The table below lists the surface energy and mean nearest-neighbour distance of 11 films with (11-20) faces, all calculated with MACE-MPA-0+D3(BJ) in MACE.

```
crystal            crystal structure    film  surface energy (J/m²)  mean nearest-neighbour distance (Å)
MgTe(11-20)                 wurtzite  20.5 Å                    0.5                               2.7589
InCdSbS(11-20)                   R3m   8.8 Å                    0.4                               2.5980
Cd3Hg2SeS4(11-20)                R3m   6.4 Å                    0.5                               2.5264
InP(11-20)                  wurtzite   4.2 Å                    0.7                               2.4896
ZnAl4As4Se(11-20)                R3m   8.0 Å                    0.8                               2.4221
ZnHg2SeS2(11-20)                P3m1   4.2 Å                    0.3                               2.4188
Ga4InP5(11-20)                   R3m   7.8 Å                    0.9                               2.3522
YScAlN3(11-20)                  P3m1   7.9 Å                    2.4                               2.0723
MgSnO3(11-20)                    R-3   5.2 Å                    1.6                               2.0155
ZnCdO2(11-20)                   P3m1   6.9 Å                    0.9                               1.9966
InCuO2(11-20)               P6_3/mmc   6.7 Å                    1.1                               1.9133
```

- At the top of the range for surface energy stood YScAlN3(11-20) with 2.4 J/m², and at the bottom stood ZnHg2SeS2(11-20) with 0.3 J/m².
- In most cases, a crystal with a larger mean nearest-neighbour distance showed a lower surface energy.
- MgTe(11-20) and ZnHg2SeS2(11-20) were one exception. Although MgTe(11-20) had the larger mean nearest-neighbour distance (2.7589 Å, against 2.4188 Å for ZnHg2SeS2(11-20)), its surface energy of 0.5 J/m² was higher than the 0.3 J/m² of ZnHg2SeS2(11-20).
- For the 3 crystals that contain sulfur, the mean surface energy came to 0.4 J/m². For the remaining crystals it came to 1.1 J/m².